Point defects in crystals that contain iron: outward shift of the neighbours and maximum shift of a host atom

The 9 point defects in crystals that contain iron in the table below were treated with PBEsol in Quantum ESPRESSO, and their calculated outward shift of the neighbours and maximum shift of a host atom are listed.

| crystal | crystal structure | defect | mean outward shift of neighbours (Å) | max. shift of a host atom (Å) |
|---|---|---|---|---|
| Mn3Fe5 | Im-3m | Fe vacancy (next to 2 Fe and 6 Mn), cell of 31 atoms | -0.069 | 0.07 |
| Fe3Pt | Cu3Au type | Fe vacancy, cell of 31 atoms | -0.048 | 0.07 |
| VAlFe2 | Heusler | Fe-on-Al antisite, cell of 32 atoms | -0.017 | 0.02 |
| FePd3 | Cu3Au type | Fe vacancy, cell of 31 atoms | 0.003 | 0.00 |
| CrAlFe2 | Heusler | Cr vacancy, cell of 31 atoms | 0.065 | 0.07 |
| FeAgO2 | R-3m | Fe vacancy, cell of 27 atoms | 0.153 | 0.16 |
| LiFeF3 | P2_13 | Li vacancy, cell of 39 atoms | 0.209 | 0.21 |
| NaFeO2 | C2/m | Fe vacancy, cell of 31 atoms | 0.230 | 0.34 |
| FeH2SO5 | C2/c | Fe-on-S antisite, cell of 36 atoms | 0.364 | 0.46 |

Crystals with a larger maximum shift of a host atom generally have a larger outward shift of the neighbours as well. The Fe vacancy in Mn3Fe5 and the Fe vacancy in FePd3 depart from this pattern: with 0.07 Å against 0.00 Å, the Fe vacancy in Mn3Fe5 has the larger maximum shift of a host atom, yet its outward shift of the neighbours of -0.069 Å is smaller than the 0.003 Å found for the Fe vacancy in FePd3. Separating the table into the 3 crystals that contain oxygen and the others gives mean outward shifts of the neighbours of 0.249 Å and 0.024 Å respectively. At 0.364 Å, the outward shift of the neighbours of the Fe-on-S antisite in FeH2SO5 is the largest in the set. The smallest value, -0.069 Å, belongs to the Fe vacancy in Mn3Fe5.